# Band gaps for a set of crystals that contain phosphorus

For 8 crystals that contain phosphorus, the band gaps were calculated with HSE06+D3(BJ), using VASP, and the results are collected in the following table. Prior to these calculations, each crystal structure was relaxed with r2SCAN. The column of mean atomic masses was derived from the formulas, not from the calculations.

```
crystal    structure  band gap (eV)  mean atomic mass (u)
In2SbP          P3m1           0.00                  95.6
In4As3P        P-43m           0.66                  89.4
In3P2N          P3m1           0.00                  70.1
GaIn5P6         P3m1           1.27                  69.1
AlGa2As2P         Pm           2.10                  57.9
Si3P4          P-43m           1.05                  29.7
AlBP2          P-4m2           1.40                  24.9
Li3PO4          Pnma           7.89                  14.5
```

Averaged over the 4 crystals that contain indium, the band gap comes to 0.48 eV, against 3.11 eV for the crystals that do not. On the whole, a higher mean atomic mass is accompanied by a smaller band gap, though some exceptions occur. Exceptions do occur. For In4As3P, a mean atomic mass of 89.4 u is found together with a band gap of 0.66 eV, and for In3P2N, a mean atomic mass of 70.1 u together with a band gap of 0.00 eV. Thus In4As3P has the higher mean atomic mass, but its band gap is larger.